Maximum gap near the Fermi level and maximum atomic spin moment in a set of point defects in crystals that contain niobium

This table covers maximum gap near the Fermi level and maximum atomic spin moment for 8 point defects in crystals that contain niobium. The numbers come from calculations. They were run in Quantum ESPRESSO 7.5 with PBE. The crystal structures were relaxed beforehand with PBEsol.

```
crystal    crystal structure                                      defect  max. gap near the Fermi level (eV)  max. spin moment of an atom (μB)
LaYNb2O8                  C2                  Mo-doped, cell of 24 atoms                                 2.5                              0.42
NbGaO4                Pmc2_1                Ga vacancy, cell of 23 atoms                                 1.0                              0.39
Y2TaNbO8                  C2            H interstitial, cell of 25 atoms                                 3.2                              0.32
Ba4Nb2O9              P6_3/m  Ba vacancy (site 3 of 3), cell of 29 atoms                                 4.0                              0.23
Na2TaNbO6                 R3                  Hf-doped, cell of 40 atoms                                 4.2                              0.10
NaNbO3                   R-3                Na vacancy, cell of 39 atoms                                 4.1                              0.09
LiNbF6                   R-3                Li vacancy, cell of 31 atoms                                 5.3                              0.09
LiNbO3                   R-3                  Hf-doped, cell of 40 atoms                                 3.9                              0.08
```

There is an inverse trend here. Where the maximum gap near the Fermi level is larger, the maximum atomic spin moment is mostly smaller. Not every pair fits. Hf-doped Na2TaNbO6 has the larger maximum gap near the Fermi level, 4.2 eV compared with 3.9 eV for Hf-doped LiNbO3. Its maximum atomic spin moment, 0.10 μB, is larger than the 0.08 μB of Hf-doped LiNbO3. The Li vacancy in LiNbF6 has the largest maximum gap near the Fermi level in the table, at 5.3 eV. The Ga vacancy in NbGaO4 has the smallest, at 1.0 eV.